All values in the table were calculated with HSE06 in the unnamed plane-wave code and give the density of states near the Fermi level, change in volume per atom and distance to the site's neighbours of 7 point defects in crystals that contain nitrogen.

```
crystal	crystal structure	defect	DOS within 0.4 eV of the Fermi level (states/eV per atom)	change in volume (%)	mean distance to neighbours (Å)
ZrHfN2	P-6m2	Ta-doped, cell of 36 atoms	0.2	-0.8	2.22
Hf2TiN3	P2_1/m	25% Zr	0.3	0.3	2.26
Al3AsN2	I-4m2	11.1% Se, −0.75% biaxial strain in the (001) plane	0.1	0.6	2.40
NbN	NiAs type	B-doped, cell of 36 atoms	0.2	0.6	2.20
ZrN	rock salt	Sb-doped, cell of 32 atoms	0.3	1.4	2.30
TiN	rock salt	Lu-doped, cell of 32 atoms	0.3	2.7	2.21
MoN	P6_3/mmc	Ce-doped, cell of 32 atoms	0.3	3.1	2.34
```

The data show no clear connection between the distance to the site's neighbours and the change in volume per atom. Al3AsN2 with 11.1% Se has the largest distance to the site's neighbours in the table (2.40 Å), and B-doped NbN has the smallest distance to the site's neighbours (2.20 Å).